Calculated values of substitution energy and distance to the site's neighbours are reported here for 15 point defects in crystals that contain aluminium. They were obtained with the unnamed code at the r2SCAN level.

| crystal | crystal structure | defect | substitution energy (eV) | mean distance to neighbours (Å) |
|---|---|---|---|---|
| Al2In2Sb3As | Pm | P-doped, cell of 32 atoms | 0.06 | 2.534 |
| Ti2AlPt2P | R3m | Ir-doped, cell of 24 atoms | 0.32 | 2.530 |
| Al4CuPt3 | R3 | Li-doped, cell of 32 atoms | -0.31 | 2.649 |
| AlN | zinc blende | P-doped, cell of 54 atoms | 4.64 | 2.169 |
| Al5Ni3 | C2/m | Ga-doped, cell of 32 atoms | 0.31 | 2.645 |
| Al3Ru2 | I4/mmm | Cd-doped, cell of 45 atoms | 2.61 | 2.819 |
| AlPt3 | I4/mcm | Si-doped, cell of 32 atoms | 0.96 | 2.747 |
| CrAl10W | P312 | Ga-doped, cell of 36 atoms | 0.49 | 2.778 |
| Al3Co | P4/mmm | Au-doped, cell of 32 atoms | 0.87 | 2.650 |
| ThAl2 | cubic Laves | Ni-doped, cell of 24 atoms | 0.09 | 2.727 |
| NbAl3 | I4/mmm | Sn-doped, cell of 36 atoms | 1.48 | 2.877 |
| Y2AlSi2 | Immm | Zn-doped, cell of 35 atoms | 1.00 | 2.531 |
| LaAlO3 | R-3c | As-doped, cell of 40 atoms | 8.07 | 2.072 |
| AlRu | CsCl type | Si-doped, cell of 32 atoms | -0.39 | 2.526 |
| AlIn3B2Sb6 | C222 | Ge-doped, cell of 24 atoms | 0.42 | 2.152 |

Across the table, the distance to the site's neighbours is largest for Sn-doped NbAl3 (2.877 Å) and smallest for As-doped LaAlO3 (2.072 Å). No clear relation between the substitution energy and the distance to the site's neighbours is apparent in this table.